Here we compare 10 films with (001) faces by their surface energy and mean nearest-neighbour distance. All values come from calculations with SevenNet-l3i5 in SevenNet 0.13.0.

\begin{tabular}{lrrrr}
\hline
crystal & crystal structure & film & surface energy (J/m²) & mean nearest-neighbour distance (Å) \\
\hline
TiO2(001) & Pbcn & 9.8 Å & 0.9 & 1.83 \\
CaMoO4(001) & I4\_1/a & 8.5 Å & 0.4 & 1.90 \\
GdNbO4(001) & I4\_1/a & 11.0 Å & 0.7 & 1.96 \\
HfC(001) & rock salt & 13.8 Å & 1.9 & 2.27 \\
CoSi(001) & P2\_13 & 8.8 Å & 1.6 & 2.30 \\
NiRuSi2(001) & P2\_1 & 9.1 Å & 1.5 & 2.38 \\
FeGe(001) & P2\_13 & 9.3 Å & 1.0 & 2.41 \\
Ni(001) & fcc & 3.5 Å & 2.0 & 2.44 \\
RbF(001) & rock salt & 17.2 Å & 0.2 & 2.84 \\
PbSe(001) & rock salt & 9.3 Å & 0.2 & 3.02 \\
\hline
\end{tabular}

The mean nearest-neighbour distance ranges from 1.83 Å for TiO2(001) to 3.02 Å for PbSe(001). Across the table, the mean nearest-neighbour distance and the surface energy vary without any evident connection. FeGe(001) and Ni(001) have nearly the same mean nearest-neighbour distance (2.41 Å and 2.44 Å) but clearly different surface energies (1.0 J/m² and 2.0 J/m²).